Minimum direct gap and mean nearest-neighbour distance of sheets that contain gallium

Listed here are 8 sheets that contain gallium and their minimum direct gap and mean nearest-neighbour distance, each value calculated by GPAW 26.7.0 with PBE.

| crystal | minimum direct gap (eV) | mean nearest-neighbour distance (Å) |
|---|---|---|
| GaSnBiSe4 | 0.7 | 2.816 |
| Ga2Sb4Te3Se6 | 0.6 | 2.618 |
| AlGaO3 | 2.1 | 1.864 |
| GaCl3 | 3.8 | 2.402 |
| GaBi2SbTe6 | 0.6 | 2.951 |
| Ga2In2TeS3 | 1.1 | 2.482 |
| GaGe2SbS5 | 0.8 | 2.614 |
| GaTlTeSe | 1.1 | 2.697 |

Crystals with a larger minimum direct gap mostly have a smaller mean nearest-neighbour distance, with some exceptions. One exception: the minimum direct gap of GaSnBiSe4 is larger than that of Ga2Sb4Te3Se6, 0.7 eV against 0.6 eV, yet its mean nearest-neighbour distance, 2.816 Å, is larger than 2.618 Å.